## Crystals of space group Pmm2 compared by maximum zone-centre phonon frequency without LO shift and density

For a first look at crystals of space group Pmm2, the table shows the maximum zone-centre phonon frequency without LO shift and density of 11 of them, as calculated with PET-OMAD-S in UPET.

| crystal | max. phonon at Γ, no LO shift (cm⁻¹) | density (g/cm³) |
|---|---|---|
| Sr2VInS6 | 453.28 | 3.71 |
| ScTiGa2 | 279.45 | 5.39 |
| Zr3Ti3C2N4 | 672.12 | 6.35 |
| Na2Mg2CS | 620.09 | 1.87 |
| MgZn5Se6 | 299.86 | 4.97 |
| ZrSi5Ge6 | 386.12 | 4.12 |
| Al3Ag3AuSb | 253.30 | 8.31 |
| GaCu6Ge | 242.20 | 8.99 |
| Pb2SeS | 89.69 | 8.04 |
| ZrTiNb2Si4 | 394.34 | 5.76 |
| Ga2Cd3Pt3 | 206.86 | 13.19 |

Of all the crystals in the table, Zr3Ti3C2N4 has the highest maximum zone-centre phonon frequency without LO shift, 672.12 cm⁻¹, and Pb2SeS has the lowest, 89.69 cm⁻¹. Crystals with a higher maximum zone-centre phonon frequency without LO shift mostly have a lower density. The trend is not followed by Zr3Ti3C2N4 and ZrSi5Ge6. The maximum zone-centre phonon frequency without LO shift of Zr3Ti3C2N4 is higher (672.12 cm⁻¹, against 386.12 cm⁻¹ for ZrSi5Ge6), while the density of Zr3Ti3C2N4, at 6.35 g/cm³, is higher than the 4.12 g/cm³ of ZrSi5Ge6.